**Calculated minimum direct gaps of crystals that contain phosphorus**

The table below lists the minimum direct gaps of 10 crystals that contain phosphorus, which we calculate with HSE06 in the unnamed plane-wave code. We relax the crystal structures with r2SCAN before these calculations. We take the mean atomic mass from the formula, not from the calculations.

| crystal | mean atomic mass (u) | minimum direct gap (eV) |
|---|---|---|
| Li3PS4 (I-42m) | 22.50 | 4.031 |
| CsPH2O4 (P2_1/m) | 28.74 | 7.190 |
| Ga3B2P5 (R3m) | 38.57 | 1.508 |
| AlGa3P4 (Amm2) | 45.01 | 2.298 |
| AlGa4As2P3 (R3m) | 54.86 | 2.048 |
| CdP2 (Pna2_1) | 58.12 | 2.441 |
| MgCdSn2P4 (I-4) | 62.25 | 1.672 |
| Ga2InAs2P (P3m1) | 72.51 | 0.844 |
| MgCdPb2P4 (I-4) | 84.38 | 0.623 |
| In6As5P (P3m1) | 91.21 | 0.504 |

- Crystals with a larger minimum direct gap mostly have a lower mean atomic mass.
- Compare CdP2 with Ga3B2P5: CdP2 has the larger minimum direct gap, 2.441 eV against 1.508 eV, while its mean atomic mass of 58.12 u is higher than the 38.57 u of Ga3B2P5.
- At the top of the range for minimum direct gap stands CsPH2O4 with 7.190 eV. At the bottom stands In6As5P with 0.504 eV.

These results say nothing about whether every crystal here can actually be made. Some exist only on paper.